Poisson's ratio, shear modulus and elastic constant C11 of crystals that contain platinum

This table holds calculated Poisson's ratio, shear modulus and elastic constant C11 for 11 crystals that contain platinum. The calculations used SevenNet-0 and were run in SevenNet.

| crystal | Poisson's ratio | shear modulus (GPa) | C11 (GPa) |
|---|---|---|---|
| K2PtC2 (P-3m1) | 0.305 | 13.8 | 33 |
| Na2PtC2 (P-3m1) | 0.266 | 19.6 | 43 |
| LuPtBi (P4_2/mmc) | 0.395 | 21.3 | 109 |
| YPt6B2 (P6/mmm) | 0.434 | 24.8 | 249 |
| Cu5Pt3 (P-6m2) | 0.420 | 27.9 | 212 |
| Fe2NiPt (P3m1) | 0.411 | 44.9 | 293 |
| TaPt6Mo (P-6m2) | 0.410 | 45.7 | 295 |
| BeNiPt2 (P4/mmm) | 0.405 | 50.5 | 333 |
| Co2NiPt (I4/mmm) | 0.378 | 53.1 | 234 |
| FeNi6Pt (P4/mmm) | 0.376 | 57.4 | 255 |
| Cr5Ni4Pt (P4/mmm) | 0.367 | 70.9 | 390 |

The shear modulus ranges from 13.8 GPa for K2PtC2 to 70.9 GPa for Cr5Ni4Pt. A higher elastic constant C11 tends to go with a higher shear modulus. This is a tendency, not a strict rule. An exception: Fe2NiPt has a higher elastic constant C11 than Co2NiPt (293 GPa against 234 GPa), yet its shear modulus of 44.9 GPa is lower than the 53.1 GPa of Co2NiPt. The mean shear modulus is 55.4 GPa for crystals that contain nickel, of which there are 5. For the rest it is 25.5 GPa.